Density of states near the Fermi level and net spin moment per atom for a set of crystals of space group P-3m1

For 8 crystals of space group P-3m1, we calculated the density of states near the Fermi level and net spin moment per atom with PBEsol in Quantum ESPRESSO, and the results are collected in the table below. Each structure had been relaxed with PBE before the present calculations. From the formula alone, the mean atomic mass is fixed, so it is not a computed result.

| crystal | DOS within 0.2 eV of the Fermi level (states/eV per atom) | mean atomic mass (u) | net moment per atom (μB) |
|---|---|---|---|
| Cr2TeSe | 0.6 | 78 | 1.93 |
| ZnCu2SiO4 | 0.4 | 36 | 0.00 |
| CoAg | 0.6 | 83 | 0.86 |
| FeCo2 | 1.0 | 58 | 1.98 |
| CdCu2SiO4 | 0.5 | 41 | 0.00 |
| HfCdCu2O4 | 0.5 | 60 | 0.00 |
| CoCu | 0.5 | 61 | 0.82 |
| FeNi5 | 2.0 | 58 | 0.43 |

Across the table, density of states near the Fermi level and net spin moment per atom broadly rise together. For FeNi5 and Cr2TeSe, the trend does not hold: the density of states near the Fermi level is 2.0 states/eV per atom for FeNi5 and 0.6 states/eV per atom for Cr2TeSe, whereas the net spin moment per atom is 0.43 μB and 1.93 μB, respectively, so the net spin moment per atom of FeNi5 is smaller. A mean net spin moment per atom of 0.00 μB is found for the 3 crystals that contain oxygen, and one of 1.20 μB for all others.